The table below lists 11 crystals of space group P-3m1 that contain nitrogen with their Debye temperature, elastic constant C11 and longitudinal speed of sound, all calculated with SevenNet-0 in SevenNet.

| crystal | elastic Debye temperature (K) | C11 (GPa) | longitudinal speed of sound (km/s) |
|---|---|---|---|
| Zr2MoN3 | 338 | 305.6 | 6.433 |
| Hf2MoN3 | 262 | 306.3 | 5.109 |
| Hf2VCN2 | 365 | 366.8 | 5.784 |
| ZrHfN2 | 468 | 387.7 | 6.241 |
| Ti2MoN3 | 581 | 406.6 | 7.900 |
| Ti2NbN3 | 618 | 408.8 | 7.953 |
| Nb2VCN2 | 496 | 413.9 | 7.429 |
| HfTiN2 | 524 | 417.2 | 6.658 |
| Hf2NbCN2 | 425 | 430.6 | 6.123 |
| CrWMo2N4 | 450 | 443.2 | 6.468 |
| ZrHfW2N4 | 414 | 526.8 | 6.229 |

For the Debye temperature, the two extremes are Ti2NbN3, at 618 K, and Hf2MoN3, at 262 K. There is a general tendency for the Debye temperature to be higher in crystals whose longitudinal speed of sound is higher. An exception appears with Zr2MoN3 and Hf2NbCN2. The Debye temperature of Zr2MoN3 is lower (338 K, against 425 K for Hf2NbCN2), even though Zr2MoN3 has the higher longitudinal speed of sound (6.433 km/s, against 6.123 km/s). For the 3 crystals that contain titanium, the mean Debye temperature comes to 574 K. The remaining crystals average 402 K.